The table below lists the volume per atom, minimum optical phonon frequency and maximum zone-centre phonon frequency without LO shift of 15 crystals of space group R-3m, which I calculated with SevenNet-0 in SevenNet.

```
crystal,volume per atom (Å³),min. optical phonon at Γ (cm⁻¹),"max. phonon at Γ, no LO shift (cm⁻¹)"
AlCo,12.8,224,362.58
LiCoO2,8.2,188,503.39
NaCoO2,9.6,134,449.54
Zr2NO,12.3,128,449.73
YOF,13.5,127,453.11
MgAg,19.0,124,249.58
ScGaN2,10.6,111,644.50
YAl4N5,9.8,110,740.19
Nb7Cu6,15.2,64,272.42
SiSn,27.6,63,404.54
Ni4PtSi10,13.9,26,358.20
Al4AgPtRu2,14.3,23,281.19
NaLiSb2F12,17.2,-42,662.57
CaLi4CdSi2,16.8,-53,379.19
CuSbSe2,21.8,-74,154.37
```

In this set, the volume per atom is largest for SiSn and smallest for LiCoO2. There is a general tendency for the volume per atom to be smaller when the minimum optical phonon frequency is higher. The tendency does not hold for MgAg and Ni4PtSi10. The minimum optical phonon frequency of MgAg is higher (124 cm⁻¹, against 26 cm⁻¹ for Ni4PtSi10). Its volume per atom is larger (19.0 Å³, against 13.9 Å³). Another exception concerns SiSn and CaLi4CdSi2. Although the minimum optical phonon frequency of SiSn is higher (63 cm⁻¹ compared with -53 cm⁻¹), its volume per atom (27.6 Å³) is larger than that of CaLi4CdSi2 (16.8 Å³).

The phonon frequencies in this table include negative values, and these represent imaginary frequencies. I read each of them as a sign that the structure is not stable in this form. I should add that these results say nothing about whether each crystal can actually be made. Some have not been made and exist only on paper.